**Minimum direct gaps of crystals of space group P4/mmm**

The table lists the minimum direct gaps of 18 crystals of space group P4/mmm, calculated with WC in Quantum ESPRESSO. Structures come from an earlier relaxation with r2SCAN. Mean atomic masses are given for reference and follow from the formulae.

| crystal | mean atomic mass (u) | minimum direct gap (eV) |
|---|---|---|
| La2ScAlSe6 | 82.36 | 0.7 |
| Cd2AgCCl | 76.03 | 0.6 |
| SrHf2PbO6 | 74.78 | 3.2 |
| ZrTiPb2O6 | 64.95 | 1.7 |
| Ba2HfTiO6 | 59.70 | 2.0 |
| LaYIn2O6 | 55.35 | 2.2 |
| BaHfGa2O6 | 55.13 | 2.6 |
| La2ScAlS6 | 54.21 | 1.2 |
| CsLaNb2O7 | 51.78 | 1.8 |
| LaAl2BiO6 | 49.78 | 3.4 |
| SrTi2PbO6 | 48.65 | 1.6 |
| ScInN2 | 46.95 | 0.7 |
| La2ScAlO6 | 44.58 | 2.8 |
| SrMgS2 | 44.01 | 1.5 |
| LaYSc2O6 | 41.37 | 2.5 |
| ScAl2BiO6 | 40.39 | 2.5 |
| NaLaSi2O6 | 31.41 | 4.0 |
| ScAlN2 | 24.99 | 0.6 |

With one element replaced by the next one down its group each time, the minimum direct gap falls throughout: La2ScAlO6 2.8 eV, La2ScAlS6 1.2 eV, La2ScAlSe6 0.7 eV. The minimum direct gap does not follow the mean atomic mass in any clear way here. Averaged over the 12 crystals that contain oxygen, the minimum direct gap is 2.5 eV. The remaining crystals average 0.9 eV.